# Table of density and Debye temperature for crystals of space group P2/m

The table lists the calculated density and Debye temperature of 8 crystals of space group P2/m, obtained with PET-OMat-S in UPET.

| crystal | density (g/cm³) | elastic Debye temperature (K) |
|---|---|---|
| LaAlAu3Ge | 11.1 | 200.69 |
| Ba2Mg3Hf2Co2 | 6.0 | 205.04 |
| AgW3 | 16.7 | 264.87 |
| TaNbRu2 | 12.3 | 339.67 |
| HfTa2N3 | 14.6 | 353.41 |
| ZrHfN2 | 10.4 | 519.06 |
| Sc2AlIn3N6 | 6.4 | 583.28 |
| Hf3Ti5N8 | 8.8 | 616.57 |

Here density gives no clear indication of Debye temperature. Among these crystals the density is highest for AgW3 (16.7 g/cm³) and lowest for Ba2Mg3Hf2Co2 (6.0 g/cm³).